### Table of band gap and effective hole mass for crystals of space group Pmn2_1 that contain sulfur

The values below are calculated, not measured. They give the band gap and effective hole mass of 6 crystals of space group Pmn2_1 that contain sulfur, from PBE runs in CP2K 2026.2. The mean atomic mass needs no calculation. The formula fixes it.

| crystal | mean atomic mass (u) | band gap (eV) | hole mass (mₑ) |
|---|---|---|---|
| TaNbS5 | 62.0 | 0.906 | 0.902 |
| MgAg2SiS4 | 49.5 | 1.473 | 1.028 |
| Al2SeS | 41.2 | 1.782 | 1.022 |
| Li2ZnSnS4 | 40.8 | 1.767 | 0.755 |
| Ca2Zr2SO5 | 37.5 | 2.726 | 1.373 |
| CaSO4 | 22.7 | 5.588 | 3.074 |

The band gap ranges from 0.906 eV for TaNbS5 to 5.588 eV for CaSO4. The table shows a trend. When the band gap is larger, the mean atomic mass is mostly lower. Li2ZnSnS4 and Al2SeS are a counterexample. With 1.782 eV against 1.767 eV, Al2SeS has the larger band gap. But its mean atomic mass is higher: 41.2 u, against 40.8 u for Li2ZnSnS4.